## Outward shift of the neighbours and maximum gap near the Fermi level of point defects in crystals that contain tellurium

Listed below are the outward shift of the neighbours and maximum gap near the Fermi level of 10 point defects in crystals that contain tellurium, as calculated using PBE and the GPAW code.

\begin{tabular}{lrrrr}
\hline
crystal & crystal structure & defect & mean outward shift of neighbours (Å) & max. gap near the Fermi level (eV) \\
\hline
Cd8Te6SeS & Pmm2 & Te vacancy (site 3 of 3), cell of 31 atoms & -0.13 & 0.97 \\
BiSb3Te4Se2 & – & Sb-on-Te antisite (site 1 of 4), sheet, cell of 20 atoms & -0.09 & 0.56 \\
TeSe5 & P1 & Se-on-Te antisite, cell of 30 atoms & -0.07 & 0.67 \\
BiSbTe3 & – & Bi-on-Te antisite (next to 1 Bi and 2 Sb), sheet, cell of 20 atoms & -0.06 & 0.64 \\
InBi2SbTe3Se3 & – & Se-on-Te antisite (next to 1 Bi and 2 In), sheet, cell of 20 atoms & -0.04 & 0.64 \\
Bi4Te3Se3 & – & Te-on-Se antisite (3-fold site), sheet, cell of 20 atoms & 0.02 & 0.90 \\
Ga2TeS2 & I4\_1md & S vacancy, cell of 29 atoms & 0.05 & 1.43 \\
SnPbTeSe & R3m & Sn vacancy, cell of 27 atoms & 0.06 & 0.45 \\
BaTe & rock salt & Ba vacancy, cell of 31 atoms & 0.10 & 1.75 \\
Hf3TeS5 & – & Hf vacancy (6-fold site), sheet, cell of 26 atoms & 0.32 & 0.86 \\
\hline
\end{tabular}

The outward shift of the neighbours ranges from -0.13 Å for the Te vacancy in Cd8Te6SeS to 0.32 Å for the Hf vacancy in Hf3TeS5. A comparison of the outward shift of the neighbours with the maximum gap near the Fermi level reveals no clear trend for the crystals listed.